PBE calculations in VASP 6.6.1 give the effective electron mass, lattice parameter b and volume per atom of the 8 crystals of space group Ibam that contain oxygen listed here.

```json
[
  {"crystal": "Na2ZnO2", "electron mass (mₑ)": 0.3, "b (Å)": 8.9647, "volume per atom (Å³)": 13.809},
  {"crystal": "KAuO5", "electron mass (mₑ)": 1.4, "b (Å)": 9.8326, "volume per atom (Å³)": 17.658},
  {"crystal": "LiAg3O2", "electron mass (mₑ)": 1.2, "b (Å)": 10.0048, "volume per atom (Å³)": 14.495},
  {"crystal": "ZnGeO3", "electron mass (mₑ)": 0.3, "b (Å)": 10.0752, "volume per atom (Å³)": 14.367},
  {"crystal": "ZnSiO3", "electron mass (mₑ)": 0.5, "b (Å)": 11.0153, "volume per atom (Å³)": 14.427},
  {"crystal": "ZnSnO3", "electron mass (mₑ)": 0.3, "b (Å)": 11.3528, "volume per atom (Å³)": 17.775},
  {"crystal": "Sr2I2O", "electron mass (mₑ)": 0.3, "b (Å)": 13.0399, "volume per atom (Å³)": 33.042},
  {"crystal": "Ba2I2O", "electron mass (mₑ)": 0.6, "b (Å)": 14.0298, "volume per atom (Å³)": 37.831}
]
```

A larger volume per atom tends to go with a larger lattice parameter b. Against this tendency, KAuO5 has a larger volume per atom than ZnGeO3 (17.658 Å³ against 14.367 Å³) and yet a smaller lattice parameter b (9.8326 Å against 10.0752 Å). The mean volume per atom is 15.095 Å³ among the 4 crystals that contain zinc and 25.757 Å³ among the rest. Of all entries, Ba2I2O has the largest volume per atom (37.831 Å³) and Na2ZnO2 the smallest (13.809 Å³). The series ZnSiO3 14.427 Å³, ZnGeO3 14.367 Å³, ZnSnO3 17.775 Å³ replaces one element by the next in its group, yet the volume per atom follows no single direction.